The following table lists 16 crystals that contain indium together with their volume per atom and density, values that were obtained from PBEsol calculations carried out in VASP 6.6.1. The mean atomic mass listed in the table is not a result of the calculations but follows directly from the chemical formula.

```
crystal,structure,volume per atom (Å³),density (g/cm³),mean atomic mass (u)
YInO3,P3m1,12.8,6.54,50
In2O3,R-3m,27.8,3.32,56
Al7InSb4As2P2,Cm,25.8,4.03,63
In2AgAuO4,P-6m2,14.7,8.47,75
YIn3N4,C2/m,13.0,7.81,61
GaInGe,P6_3/mmc,22.0,6.46,86
AlGa2InSe6,R3,22.1,5.69,76
GaInP2,Pm,22.6,4.52,62
In3Sb2As,P-3m1,25.9,7.10,110
In3Ni2,P-3m1,17.3,8.85,92
In8Sb4AsP3,P3m1,30.2,5.41,98
AlIn4As5,Imm2,27.1,5.28,86
In2O3,Pbcn,12.4,7.45,56
Ga2In3Sb3As2,Cm,29.4,5.64,100
YScIn2N4,P4/mmm,12.8,6.82,52
Al2GaInSb4,Amm2,30.4,4.95,91
```

Of all the crystals listed, Al2GaInSb4 shows the largest volume per atom (30.4 Å³), while the smallest volume per atom belongs to In2O3 (Pbcn) (12.4 Å³). On the whole, crystals with a larger volume per atom tend to have a lower density, although the tendency is not without exceptions.

The comparison between In8Sb4AsP3 and Al7InSb4As2P2 does not fit this picture. The volume per atom of In8Sb4AsP3 is 30.2 Å³, larger than the 25.8 Å³ of Al7InSb4As2P2, but the density of In8Sb4AsP3 is higher, at 5.41 g/cm³ compared with 4.03 g/cm³. The mean atomic mass of In8Sb4AsP3, 98 u, exceeds that of Al7InSb4As2P2, 63 u, by enough to make In8Sb4AsP3 the denser crystal, even though its volume per atom is larger. The comparison of Ga2In3Sb3As2 with GaInP2 gives a further exception. Here the larger volume per atom belongs to Ga2In3Sb3As2 (29.4 Å³, against 22.6 Å³ for GaInP2), while the density of Ga2In3Sb3As2, at 5.64 g/cm³, is higher than the 4.52 g/cm³ found for GaInP2. The greater density of Ga2In3Sb3As2 compared with GaInP2, despite its larger volume per atom, follows from the mean atomic mass, which is 100 u for Ga2In3Sb3As2 and only 62 u for GaInP2. Al7InSb4As2P2 and In3Sb2As share almost the same volume per atom (25.8 Å³ as against 25.9 Å³), and yet the density of Al7InSb4As2P2, 4.03 g/cm³, stands clearly apart from the 7.10 g/cm³ of In3Sb2As.